For 15 crystals that contain lead, the table gives the formation energy and minimum direct gap, as calculated with r2SCAN+rVV10 in the unnamed code.

<table>
<tr><th>crystal</th><th>structure</th><th>formation energy (eV/atom)</th><th>minimum direct gap (eV)</th></tr>
<tr><td>K2SnPbCl6</td><td>P4/mmm</td><td>-1.61</td><td>1.352</td></tr>
<tr><td>Pb7SeS6</td><td>C2/m</td><td>-0.73</td><td>0.580</td></tr>
<tr><td>ZrHf2Pb3O9</td><td>Pmm2</td><td>-2.79</td><td>3.034</td></tr>
<tr><td>CdPbO3</td><td>R-3</td><td>-1.18</td><td>0.300</td></tr>
<tr><td>CaTi2PbO6</td><td>P4/mmm</td><td>-3.02</td><td>2.490</td></tr>
<tr><td>HgPbTe2</td><td>P3m1</td><td>-0.16</td><td>0.763</td></tr>
<tr><td>K2SnPbI6</td><td>P4/mmm</td><td>-1.18</td><td>0.767</td></tr>
<tr><td>Ba2Ti3PbO9</td><td>P-3m1</td><td>-3.19</td><td>2.474</td></tr>
<tr><td>ZrSnPb2O6</td><td>Fm-3m</td><td>-2.20</td><td>2.998</td></tr>
<tr><td>K2SnPbBr6</td><td>P4/mmm</td><td>-1.44</td><td>1.004</td></tr>
<tr><td>MoPbO4</td><td>I4_1/a</td><td>-2.00</td><td>3.021</td></tr>
<tr><td>La2HfPbO6</td><td>R-3</td><td>-3.19</td><td>2.815</td></tr>
<tr><td>BaHf2PbO6</td><td>Imm2</td><td>-3.27</td><td>4.358</td></tr>
<tr><td>CaSn2PbO6</td><td>P4/mmm</td><td>-2.01</td><td>3.527</td></tr>
<tr><td>GeSnPb2F8</td><td>P4mm</td><td>-2.47</td><td>3.870</td></tr>
</table>

The largest minimum direct gap belongs to BaHf2PbO6, at 4.358 eV. The smallest belongs to CdPbO3, at 0.300 eV. The minimum direct gap tends to be smaller where the formation energy is higher. Counterexample: CaSn2PbO6 and Ba2Ti3PbO9. Formation energy: -2.01 eV/atom and -3.19 eV/atom. Minimum direct gap: 3.527 eV and 2.474 eV. So CaSn2PbO6 has the higher formation energy and yet the larger minimum direct gap. A further counterexample is GeSnPb2F8 compared with La2HfPbO6. Its formation energy is higher (-2.47 eV/atom against -3.19 eV/atom), and its minimum direct gap is nevertheless larger (3.870 eV against 2.815 eV). The 3 crystals that contain potassium have a mean minimum direct gap of 1.041 eV, the others one of 2.519 eV. The minimum direct gap falls step by step along K2SnPbCl6 1.352 eV, K2SnPbBr6 1.004 eV, K2SnPbI6 0.767 eV, where one element is replaced by the next in its group.